This table reports calculated in-plane Young's modulus and band gap for 11 sheets that contain oxygen. All values come from PBEsol calculations performed in the unnamed code.

| crystal | in-plane Young's modulus (N/m) | band gap (eV) |
|---|---|---|
| AlClO | 156.95 | 5.9 |
| AlHO2 | 174.84 | 4.3 |
| MgH2O2 | 66.42 | 3.3 |
| AlHSO | 147.74 | 3.3 |
| PbTiO3 | 93.34 | 2.9 |
| Al2H2S3O | 57.76 | 1.8 |
| SbBrO | 51.62 | 1.7 |
| Al2H2SO3 | 162.06 | 1.6 |
| WO2 | 246.30 | 1.4 |
| VBrO | 93.74 | 0.0 |
| FeClO | 82.56 | 0.0 |

Crystals that contain aluminium, 5 in number, show a mean band gap of 3.4 eV, while the others show 1.5 eV. Taken across the table, band gap and in-plane Young's modulus vary without any evident pattern between them.